**Bulk modulus, volume per atom and shear modulus of crystals of three elements**

Here are the calculated bulk modulus, volume per atom and shear modulus of 19 crystals of three elements. Method: SevenNet-l3i5, run in SevenNet.

```
crystal    structure  bulk modulus (GPa)  volume per atom (Å³)  shear modulus (GPa)
MgHfAs2        I-42d                55.4                 28.05                   10
SrZnPt          Ima2                61.5                 22.63                   17
Mg3ZnSe4          Cm                46.8                 26.24                   17
Cu5AgSn2        Amm2               104.5                 15.34                   19
MnCu7As4        Amm2                97.0                 14.54                   21
MgZn2S3         P3m1                64.7                 21.16                   25
Hf8Al3Ga        P422               112.9                 20.23                   34
CoAu2Rh         C2/m               182.8                 15.57                   40
Sc3In5N8       P-42m               126.1                 15.47                   44
ZrWN2            P-6               265.6                 11.95                   45
Ti2CuRu       P4/mmm               168.6                 14.79                   48
NbReP           Pnma               283.4                 14.89                   50
NbVW2           C2/m               251.8                 15.92                   55
Co2Mo3Si3       Cmcm               219.8                 13.13                   62
TaNbO4        P2_1/c               230.4                 12.18                   73
TiMo2B6         R-3m               288.4                  8.72                   88
Zr4NbN5         R-3m               253.1                 12.02                  114
Ho3ScN4        Pm-3m               170.4                 13.85                  117
Hf3TiN4        Pm-3m               272.2                 11.25                  125
```

Crystals with a larger volume per atom mostly have a lower shear modulus. NbVW2 and MnCu7As4 break the trend. With 15.92 Å³, the volume per atom of NbVW2 is larger than the 14.54 Å³ of MnCu7As4. The shear modulus of NbVW2 is higher, though: 55 GPa against 21 GPa. Ho3ScN4 and ZrWN2 break the trend too. The volume per atom is 13.85 Å³ for Ho3ScN4 and 11.95 Å³ for ZrWN2, so it is larger for Ho3ScN4. The shear modulus is 117 GPa for Ho3ScN4 and 45 GPa for ZrWN2, so Ho3ScN4's shear modulus is higher. The 3 crystals that contain magnesium have a mean volume per atom of 25.15 Å³. For the others, the mean is 14.53 Å³.